Below are 11 point defects in crystals that contain gold with their defect formation energy, outward shift of the neighbours and maximum shift of a host atom, calculated with PET-OMat-S using UPET.

```
crystal     crystal structure                                                                          defect  defect formation energy (eV)  mean outward shift of neighbours (Å)  max. shift of a host atom (Å)
GaAuO2               P6_3/mmc                                                    Ga vacancy, cell of 31 atoms                           5.8                                  0.12                           0.12
Au2P3                    C2/m                                       P vacancy (3-fold site), cell of 29 atoms                           1.6                                 -0.16                           0.18
CoAuSi2                Pmn2_1                                      Si vacancy (site 2 of 2), cell of 31 atoms                           0.0                                 -0.05                           0.43
CuAuSn2                 P-6m2                                                    Au vacancy, cell of 31 atoms                           1.0                                 -0.09                           0.10
AuPt                     R-3m                                             Au-on-Pt antisite, cell of 32 atoms                           0.0                                  0.02                           0.03
NaLiAu2Ge2               Imm2                                             Li-on-Na antisite, cell of 24 atoms                          -0.2                                 -0.03                           0.14
Y2CuAuSb4               P-4m2                                              Y-on-Cu antisite, cell of 32 atoms                          -0.6                                  0.09                           0.14
Fe2Ni2CuAu                 Pm         Cu-on-Ni antisite (next to 2 Au, 1 Cu, 3 Fe and 6 Ni), cell of 36 atoms                           0.2                                  0.02                           0.02
Cu3Au              Cu3Au type                                             Au-on-Cu antisite, cell of 32 atoms                           0.1                                  0.06                           0.08
AuSn                     Cmcm  Au-on-Sn antisite, −1.5% biaxial strain in the (11-20) plane, cell of 32 atoms                           0.7                                 -0.02                           0.13
Ti6AgAu                 Fm-3m                                             Ag-on-Ti antisite, cell of 32 atoms                           0.4                                  0.01                           0.03
```

By defect formation energy, the Ga vacancy in GaAuO2 comes out on top with 5.8 eV and the Y-on-Cu antisite in Y2CuAuSb4 at the bottom with -0.6 eV. Sorting by outward shift of the neighbours leaves the defect formation energy scattered without a visible pattern. We consider neutral defects only. Atoms removed or added are exchanged with the pure elements.